I ran LDA calculations in SIESTA 5.4.2 for 11 crystals of space group I-4m2. The table gives their density of states near the Fermi level and volume per atom. The mean atomic mass is not a result of the calculations. It follows from the formula.

| crystal | DOS within 0.2 eV of the Fermi level (states/eV per atom) | mean atomic mass (u) | volume per atom (Å³) |
|---|---|---|---|
| LiIn2BiSe2 | 0.1 | 101 | 28.609 |
| ZrSi2Ge3 | 0.4 | 61 | 23.191 |
| AlPd3Bi2Br2 | 0.3 | 116 | 21.984 |
| Ti2AlPd3I2 | 0.9 | 87 | 19.973 |
| LiCuAgS2 | 0.5 | 48 | 15.081 |
| Ti2Mo2CN | 0.8 | 52 | 12.173 |
| Ti2W2CN | 0.7 | 82 | 12.128 |
| V3W2C5 | 0.6 | 58 | 11.627 |
| Ti2V2CN | 0.6 | 37 | 11.520 |
| CoNiB2 | 0.3 | 35 | 7.597 |
| FeCoB2 | 0.6 | 34 | 7.566 |

Crystals with a larger volume per atom mostly have a higher mean atomic mass as well. It is a tendency, not a strict rule. Against this, ZrSi2Ge3 has a larger volume per atom than Ti2AlPd3I2 (23.191 Å³ against 19.973 Å³). Its mean atomic mass, 61 u, is lower than that of Ti2AlPd3I2, 87 u.

The volumes here are from LDA, which usually gives them slightly smaller than measured. The densities will be slightly high.